### A table of crystals that contain lead: extinction coefficient at 193 nm and minimum direct gap

Using HSE06 in VASP, we calculated the extinction coefficient at 193 nm and minimum direct gap of 7 crystals that contain lead, and the results are collected in the table below.

| crystal | extinction coefficient at 193 nm | minimum direct gap (eV) |
|---|---|---|
| PbTe (NiAs type) | 2.2 | 0.501 |
| Ge3PbTe4 (R3m) | 2.1 | 1.062 |
| MgPbP2 (I-42d) | 2.5 | 1.147 |
| MgPb2SeS2 (I4/mmm) | 1.8 | 1.787 |
| Ba3PbO4 (Amm2) | 0.8 | 3.281 |
| SiPb6O8 (F-43m) | 1.3 | 3.478 |
| ZrSnPb2O6 (P4/mmm) | 1.3 | 3.586 |

No crystal in the table has an extinction coefficient at 193 nm above that of MgPbP2, which comes to 2.5, and none falls below that of Ba3PbO4, at 0.8. The extinction coefficient at 193 nm and the minimum direct gap pull in opposite directions for most of these crystals, a higher extinction coefficient at 193 nm generally coming with a smaller minimum direct gap. The trend is not without exceptions. The extinction coefficient at 193 nm of ZrSnPb2O6 is higher than that of Ba3PbO4, 1.3 compared with 0.8, but the minimum direct gap of ZrSnPb2O6 is larger: 3.586 eV against 3.281 eV. The 3 crystals that contain oxygen have a mean extinction coefficient at 193 nm of 1.1, against 2.1 for the rest.